# Crystals of space group Pmm2 that contain sulfur: volume per atom and density

The table lists the volume per atom and density of 17 crystals of space group Pmm2 that contain sulfur, calculated with Stillinger-Weber in LAMMPS. The mean atomic mass is not a calculated result. It follows from the formula.

| crystal | volume per atom (Å³) | density (g/cm³) | mean atomic mass (u) |
|---|---|---|---|
| Hg4SeS3 | 25.836 | 7.9 | 122 |
| ZnHg3Se2S2 | 25.192 | 7.3 | 111 |
| ZnHgTeS | 26.436 | 6.7 | 106 |
| ZnCdHg2Se2S2 | 25.102 | 6.6 | 100 |
| Cd3TeSeS | 28.629 | 5.6 | 96 |
| Cd3HgSe2S2 | 26.320 | 6.0 | 95 |
| ZnHgSeS | 23.928 | 6.5 | 94 |
| Cd4Se3S | 26.947 | 5.5 | 90 |
| Zn3CdTeSe2S | 24.729 | 5.3 | 78 |
| Cd4SeS3 | 25.523 | 5.1 | 78 |
| ZnCd3Se2S2 | 24.922 | 5.2 | 78 |
| Zn2Cd2TeS3 | 24.283 | 5.0 | 72 |
| Zn3CdTeSeS2 | 23.999 | 5.0 | 72 |
| ZnCd3SeS3 | 24.293 | 4.9 | 72 |
| ZnCdSeS | 23.747 | 5.0 | 72 |
| ZnCd3S4 | 23.476 | 4.7 | 66 |
| Zn4SeS3 | 20.701 | 4.4 | 55 |

The largest volume per atom belongs to Cd3TeSeS, at 28.629 Å³. The smallest volume per atom belongs to Zn4SeS3, at 20.701 Å³. Where the volume per atom is larger, the mean atomic mass is usually higher too. One case against the trend: for Cd4Se3S the volume per atom is 26.947 Å³ and the mean atomic mass is 90 u, for ZnHg3Se2S2 the volume per atom is 25.192 Å³ and the mean atomic mass is 111 u. The larger volume per atom here comes with the lower mean atomic mass. For ZnHg3Se2S2 and ZnCd3Se2S2 the volume per atom agrees closely (25.192 Å³, 24.922 Å³), while the mean atomic mass differs clearly (111 u, 78 u).